Worked example: minimum direct gaps of crystals that contain oxygen

Consider the following 9 crystals that contain oxygen. Their minimum direct gaps were calculated using Quantum ESPRESSO at the PBE+D2 level, and the results are given in the table. The crystal structures had been relaxed beforehand with PBEsol. Unlike the other columns, the mean atomic mass needs no calculation beyond the formula itself.

| crystal | structure | mean atomic mass (u) | minimum direct gap (eV) |
|---|---|---|---|
| SnO2 | P3_221 | 50.24 | 1.8 |
| InNi2SbO6 | R3 | 45.00 | 0.2 |
| ScZnInO4 | R3m | 41.31 | 1.9 |
| Ga2O3 | R-3c | 37.49 | 3.0 |
| ScNbO4 | P2/c | 33.64 | 3.6 |
| LiNbO3 | R-3 | 29.57 | 4.0 |
| MgO | rock salt | 20.15 | 4.7 |
| SiO2 | P3_221 | 20.03 | 6.1 |
| SiO2 | rutile | 20.03 | 5.4 |

Crystals with a higher mean atomic mass tend, on the whole, to have a smaller minimum direct gap. Compare SnO2 with InNi2SbO6. The mean atomic mass of SnO2 is higher (50.24 u against 45.00 u), while its minimum direct gap is larger (1.8 eV against 0.2 eV).